For 7 crystals that contain gallium, the band gaps were calculated with PBE0 using the unnamed plane-wave code, and the results are collected below. All calculations start from structures that had already been relaxed with PBEsol. Keep in mind that the mean atomic mass comes straight from the formula, not from the calculations.

\begin{tabular}{lrrr}
\hline
crystal & structure & band gap (eV) & mean atomic mass (u) \\
\hline
LaScAlGaO6 & R3 & 7.2 & 37.7 \\
LaAl2GaO6 & R3 & 6.5 & 35.9 \\
MgGaInO4 & R3m & 4.4 & 39.0 \\
Al3GaP4 & P-43m & 3.0 & 34.3 \\
AlGa3P4 & P-43m & 2.9 & 45.0 \\
V2AlGaSe8 & C2 & 1.6 & 69.2 \\
GaInAs2 & R3m & 1.0 & 83.6 \\
\hline
\end{tabular}

The mean atomic mass mostly falls as the band gap rises. It does not hold for LaScAlGaO6 and Al3GaP4. Here the crystal with the larger band gap, LaScAlGaO6 (7.2 eV against 3.0 eV), is also the one whose mean atomic mass is higher (37.7 u against 34.3 u).